The values of Debye temperature, band gap and elastic constant C12 in this table are calculated, not measured. They come from WC runs in SIESTA for 10 crystals of space group P-4m2.

```
crystal     elastic Debye temperature (K)  band gap (eV)  C12 (GPa)
MgZnO2                              432.6           1.95      73.47
MgHgS2                              203.8           1.26      40.28
MgCdO2                              319.8           1.00      62.01
GaInP2                              344.7           0.90      28.86
Ga3CuP2Se2                          332.6           0.42      34.45
GaInN2                              442.5           0.31      58.80
Ga3CuP2Te2                          282.5           0.26      30.09
In4Sb3P                             209.9           0.00      23.91
TlCuS2                              215.8           0.00      36.68
TlCuTe2                             157.6           0.00      27.27
```

- The elastic constant C12 and the band gap tend to rise together. Some crystals do not follow this.
- Compare TlCuS2 with GaInP2. The elastic constant C12 of TlCuS2 is higher, at 36.68 GPa versus 28.86 GPa. Its band gap, at 0.00 eV versus 0.90 eV, is smaller all the same.
- Split the table into the 3 crystals that contain magnesium and the rest. The mean elastic constant C12 is 58.59 GPa for the first group and 34.29 GPa for the second.
- The elastic constant C12 is highest for MgZnO2, with 73.47 GPa. It is lowest for In4Sb3P, with 23.91 GPa.

Band gaps calculated with WC are usually smaller than measured ones.